# Films with (10-10) faces, with minimum direct gap and ionisation energy

Calculated minimum direct gap and ionisation energy are tabulated for 6 films with (10-10) faces. Calculations were done with revPBE+D3(BJ) in GPAW. Structures were relaxed beforehand with PBE, not with the method used here.

```
crystal,crystal structure,film,minimum direct gap (eV),ionisation energy (eV)
InP(10-10),wurtzite,3.6 Å,2.0,5.176
Li4ICl3(10-10),–,"14 Å, I at the surface",3.7,5.433
GaN(10-10),wurtzite,11.2 Å,1.6,5.540
Li4BrCl3(10-10),–,"14 Å, Br at the surface",5.1,6.502
Li4Cl3F(10-10),–,"14 Å, F at the surface",6.2,6.689
LiCl(10-10),–,"14 Å, Cl at the surface",6.0,7.092
```

A larger minimum direct gap mostly goes with a higher ionisation energy here. The trend is not followed by InP(10-10) and GaN(10-10). The minimum direct gap of InP(10-10) is larger (2.0 eV, against 1.6 eV for GaN(10-10)), while the ionisation energy of InP(10-10), at 5.176 eV, is lower than the 5.540 eV of GaN(10-10). The largest minimum direct gap is found for Li4Cl3F(10-10) (6.2 eV), the smallest for GaN(10-10) (1.6 eV).